Computed band gaps of crystals that contain oxygen

The following band gaps of 9 crystals that contain oxygen were calculated with VASP 6.6.1 at the AM05 level. All crystal structures are those relaxed with PBEsol before the present runs. Unlike the other columns, the mean atomic mass follows directly from the formula.

| crystal | structure | mean atomic mass (u) | band gap (eV) |
|---|---|---|---|
| Ag2PdSiO4 | I-4m2 | 51.78 | 0.000 |
| NbVO4 | I-4m2 | 34.64 | 0.000 |
| In2O3 | C2/m | 55.53 | 0.632 |
| SnTeO4 | Pnma | 51.72 | 1.470 |
| CdPbSb4O12 | P-31m | 55.48 | 1.837 |
| TaNO | P2_1/c | 70.32 | 1.838 |
| Nb2O5 | Pmmn | 37.97 | 2.169 |
| BaSrZr2O6 | P4/mmm | 50.34 | 3.221 |
| Sr2ZrHfO6 | P4/mbm | 54.09 | 3.879 |

Sorting by mean atomic mass does not bring the band gaps into any clear order.